**A table of films with (110) faces that contain platinum with work function and density of states near the Fermi level**

So we have 9 films with (110) faces that contain platinum. For each, the table shows the work function and density of states near the Fermi level, calculated with PBE. The code was SIESTA. The structures weren't relaxed with the same method. That was done beforehand with PBEsol.

```
crystal        crystal structure                     film  work function (eV)  DOS within 0.2 eV of the Fermi level (states/eV per atom)
AlPt(110)              CsCl type                   10.8 Å                 4.6                                                       0.35
Al5Ni4Pt(110)             P4/mmm                    8.2 Å                 4.6                                                       0.47
NaInPtPb(110)              F-43m                    7.3 Å                 2.7                                                       0.49
Al2Ni3Pt(110)                  –  12 Å, Pt at the surface                 5.0                                                       0.61
Fe2NiPt(110)                Pmmm                    8.5 Å                 4.9                                                       0.83
Fe2PdPt(110)                Pmmm                    8.7 Å                 4.8                                                       0.87
NiCu2Pt(110)                Pmm2                    6.3 Å                 5.2                                                       1.29
Ni6PdPt(110)                   –   8 Å, Pt at the surface                 5.2                                                       1.70
NiPt(110)                 P4/mmm                    3.8 Å                 5.1                                                       2.37
```

Here's a pair worth a look. Work function: 5.0 eV for Al2Ni3Pt(110), 5.1 eV for NiPt(110). Close. Density of states near the Fermi level: 0.61 states/eV per atom and 2.37 states/eV per atom. Not close. Now compare the work function with the density of states near the Fermi level. A larger work function mostly comes with a higher density of states near the Fermi level.

Here's an exception. The work function of Al2Ni3Pt(110), 5.0 eV, is larger than the 4.8 eV of Fe2PdPt(110). Even so, the density of states near the Fermi level of Al2Ni3Pt(110) is lower: 0.61 states/eV per atom, where Fe2PdPt(110) has 0.87 states/eV per atom. There are 6 crystals here that contain nickel. On average their work function is 5.0 eV, against 4.0 eV for the remaining ones.